The following table reports calculated transverse speed of sound, minimum optical phonon frequency, electron–phonon coupling constant and Young's modulus for 12 crystals of space group Cmmm, obtained with PBEsol in the unnamed plane-wave code.

| crystal | transverse speed of sound (km/s) | min. optical phonon at Γ (cm⁻¹) | electron–phonon coupling λ | Young's modulus (GPa) |
|---|---|---|---|---|
| V4C3O | 5.58 | 181.26 | 0.63 | 464.88 |
| V4C3 | 5.44 | 231.30 | 0.44 | 426.75 |
| NbWSi4 | 4.64 | 164.59 | 0.21 | 395.39 |
| TaW3 | 2.64 | 95.88 | 0.19 | 343.03 |
| Al3PtRu2 | 3.52 | 111.43 | 0.11 | 308.85 |
| HfTaMo4 | 2.92 | 140.77 | 0.22 | 278.18 |
| HfTiC | 3.47 | 68.71 | 0.31 | 277.14 |
| NbW | 2.51 | 168.49 | 0.27 | 237.11 |
| V5Al | 3.32 | 146.20 | 0.77 | 172.92 |
| Al4Ni3Ag | 3.03 | 91.19 | 0.31 | 156.03 |
| Al3Pd5 | 2.45 | 79.10 | 0.33 | 147.25 |
| In3Ni2Au | 2.13 | 61.26 | 0.27 | 119.31 |

The minimum optical phonon frequency ranges from 61.26 cm⁻¹ for In3Ni2Au to 231.30 cm⁻¹ for V4C3. The Young's modulus and the minimum optical phonon frequency are positively correlated: where the Young's modulus is higher, the minimum optical phonon frequency is usually higher too. This trend is not without exceptions. TaW3 has a higher Young's modulus than NbW (343.03 GPa against 237.11 GPa), yet its minimum optical phonon frequency is lower (95.88 cm⁻¹ against 168.49 cm⁻¹). HfTaMo4 and HfTiC have nearly the same Young's modulus (278.18 GPa and 277.14 GPa) but clearly different values of the minimum optical phonon frequency (140.77 cm⁻¹ and 68.71 cm⁻¹). A mean minimum optical phonon frequency of 186.25 cm⁻¹ is found for the 3 crystals that contain vanadium, and one of 109.05 cm⁻¹ for all others.